We consider 18 crystals of three elements. Their density and density of states near the Fermi level were calculated at the PBE level with the unnamed code and are listed in the table.

```
crystal       structure  density (g/cm³)  DOS within 0.2 eV of the Fermi level (states/eV per atom)
Ti2AlN         P6_3/mmc              4.3                                                       0.48
TiNbO4            I-4m2              4.5                                                       0.58
TiAl2Ni          Pmc2_1              4.6                                                       0.80
CuSnO2             Imma              4.7                                                       0.36
YCoO3          P6_3/mmc              5.3                                                       0.88
TiNbSi2            Pmmm              5.3                                                       0.60
TiMo2Si6           C222              5.5                                                       0.38
Eu3BiP            P-6m2              5.8                                                       1.22
PdPtF6              R-3              6.0                                                       1.18
Lu3Sc5Te          P-62m              6.2                                                       1.16
Cd3TeS2           P-3m1              6.3                                                       0.19
Co2SeS            P-6m2              7.0                                                       0.93
CdHgS2           P4/mmm              7.4                                                       0.26
Ti2CuPt          P4/mmm              9.6                                                       1.27
Ta2Nb4C3           C2/m             10.1                                                       0.33
DyPtBi     half-Heusler             12.1                                                       2.68
Au3Pd3Sn2          R-3m             13.1                                                       0.41
HfTaN2            P-3m1             14.0                                                       0.43
```

- The highest density of states near the Fermi level in the table belongs to DyPtBi (2.68 states/eV per atom), and the lowest to Cd3TeS2 (0.19 states/eV per atom).
- No systematic connection between the density of states near the Fermi level and the density is apparent in these results.
- A mean density of states near the Fermi level of 1.71 states/eV per atom is found for the 3 crystals that contain platinum, compared with 0.60 states/eV per atom for the rest.